This table lists the density, density of states near the Fermi level and volume per atom of 17 crystals of space group P3m1 that contain nitrogen. We calculate all values with PBEsol in Quantum ESPRESSO.

| crystal | density (g/cm³) | DOS within 0.2 eV of the Fermi level (states/eV per atom) | volume per atom (Å³) |
|---|---|---|---|
| AlGa3P2N2 | 4.38 | 0.1 | 15.457 |
| Ga4PN3 | 5.50 | 0.1 | 13.275 |
| TiVCN | 5.57 | 0.8 | 9.310 |
| In2PN | 5.69 | 0.1 | 20.044 |
| Ga2AsN | 5.70 | 0.1 | 16.624 |
| Ti2NbCN2 | 6.39 | 0.4 | 9.900 |
| GaIn2SbN2 | 6.78 | 0.2 | 18.330 |
| TiNbCrN3 | 6.90 | 0.4 | 9.420 |
| ZrMoCN | 7.82 | 0.7 | 11.316 |
| Nb4MoCN4 | 8.40 | 0.2 | 10.589 |
| Zr2HfC2N | 8.98 | 0.2 | 12.298 |
| ZrHfTiN3 | 9.17 | 0.3 | 10.849 |
| ZrHfCN | 10.17 | 0.3 | 12.070 |
| TiNbWN3 | 10.24 | 0.4 | 9.907 |
| TaCrRu2N4 | 10.44 | 0.8 | 9.762 |
| Ta3Nb3CN2 | 11.82 | 0.4 | 13.443 |
| Ta3VCN3 | 13.11 | 0.4 | 10.257 |

Crystals with a larger volume per atom mostly have a lower density of states near the Fermi level. Ta3Nb3CN2 breaks the pattern relative to Nb4MoCN4. Its volume per atom is larger (13.443 Å³ against 10.589 Å³), while its density of states near the Fermi level is higher (0.4 states/eV per atom against 0.2 states/eV per atom). Whether all of these crystals can be made lies outside what these calculations show. Some are known only on paper.